In the following table, 9 point defects in crystals that contain cobalt are compared by their change in volume per atom and density of states near the Fermi level, each value calculated with PBEsol in VASP 6.6.1.

| crystal | crystal structure | defect | change in volume (%) | DOS within 0.4 eV of the Fermi level (states/eV per atom) |
|---|---|---|---|---|
| FeCo3Ni3Pt | Pmm2 | 8.33% Ir | 1.3 | 1.168 |
| Fe2Co3Ni3 | P-4m2 | 8.33% Al | 0.7 | 0.892 |
| Fe3Co2Pt | P4/mmm | 12.5% Ru | 1.6 | 1.074 |
| AlCo | R-3m | Ru-doped, cell of 32 atoms | 0.9 | 0.933 |
| Co3NiSi4 | P4/mmm | 8.33% Fe | 0.3 | 0.655 |
| TiCo2 | cubic Laves | Zr-doped, cell of 24 atoms | 1.5 | 1.377 |
| FeCo2Ni | P4/mmm | 25% Al | 0.4 | 1.054 |
| CoRuSi2 | P4/mmm | Ga-doped, cell of 32 atoms | 0.5 | 0.457 |
| CoNi2Cu3 | P3m1 | 12.5% Ga | 1.3 | 0.802 |

- Zr-doped TiCo2 has the highest density of states near the Fermi level in the table, 1.377 states/eV per atom, and Ga-doped CoRuSi2 the lowest density of states near the Fermi level, 0.457 states/eV per atom.
- On the whole, a larger change in volume per atom goes with a higher density of states near the Fermi level in this table.
- For CoNi2Cu3 with 12.5% Ga and FeCo2Ni with 25% Al the tendency does not hold. With 1.3 %, the change in volume per atom of CoNi2Cu3 with 12.5% Ga is larger than the 0.4 % of FeCo2Ni with 25% Al, yet its density of states near the Fermi level, 0.802 states/eV per atom, is lower than 1.054 states/eV per atom.